## Crystals that contain copper: formation energy and mean nearest-neighbour distance

The table below holds the formation energy and mean nearest-neighbour distance for 9 crystals that contain copper. All values are computed with PET-OMat-S in UPET.

| crystal | formation energy (eV/atom) | mean nearest-neighbour distance (Å) |
|---|---|---|
| V2CuAuS4 (P-6m2) | -0.6133 | 2.28 |
| ZnCu2GeSe4 (I-42m) | -0.3612 | 2.43 |
| InTlCu2Se2S2 (P-4) | -0.3461 | 2.42 |
| Al4NiCu3 (Pmmm) | -0.3067 | 2.53 |
| CuSbS2 (R-3m) | -0.0953 | 2.62 |
| CuGeTeSe (P4/mmm) | -0.0464 | 2.75 |
| Zr3Cu (Cu3Au type) | 0.0318 | 3.05 |
| CuPtW2 (Pmm2) | 0.0411 | 2.71 |
| CuAgPt2 (Heusler) | 0.0905 | 2.71 |

As a rule, the mean nearest-neighbour distance is larger where the formation energy is higher, though not in every case. CuAgPt2 has a higher formation energy than Zr3Cu (0.0905 eV/atom against 0.0318 eV/atom), yet its mean nearest-neighbour distance is smaller (2.71 Å against 3.05 Å). The mean nearest-neighbour distance is largest for Zr3Cu, at 3.05 Å, and smallest for V2CuAuS4, at 2.28 Å.